### Calculated Fermi velocity and density of states near the Fermi level of elemental crystals

The following values are calculated, not measured: Fermi velocity and density of states near the Fermi level for 8 elemental crystals, obtained with r2SCAN+D3(BJ) in GPAW. Structural relaxation was carried out separately, with r2SCAN, prior to these calculations.

```
crystal        mean Fermi velocity (×10⁵ m/s)  DOS within 0.2 eV of the Fermi level (states/eV per atom)
In (I4/mmm)                              15.9                                                       0.42
Cd (hcp)                                 15.0                                                       0.20
Zn (hcp)                                 14.4                                                       0.18
Ag (P6_3/mmc)                            14.3                                                       0.27
Ag (hcp)                                 14.2                                                       0.27
La (fcc)                                  4.2                                                       1.78
La (hcp)                                  3.6                                                       1.87
Lu (hcp)                                  3.0                                                       1.66
```

At the upper end of the density of states near the Fermi level values is La (hcp) with 1.87 states/eV per atom. At the lower end is Zn with 0.18 states/eV per atom. The Fermi velocity and the density of states near the Fermi level broadly move in opposite directions. Crystals with a higher Fermi velocity mostly have a lower density of states near the Fermi level. This does not hold for In and Zn. Although the Fermi velocity of In is higher (15.9 ×10⁵ m/s compared with 14.4 ×10⁵ m/s), its density of states near the Fermi level is higher (0.42 states/eV per atom compared with 0.18 states/eV per atom).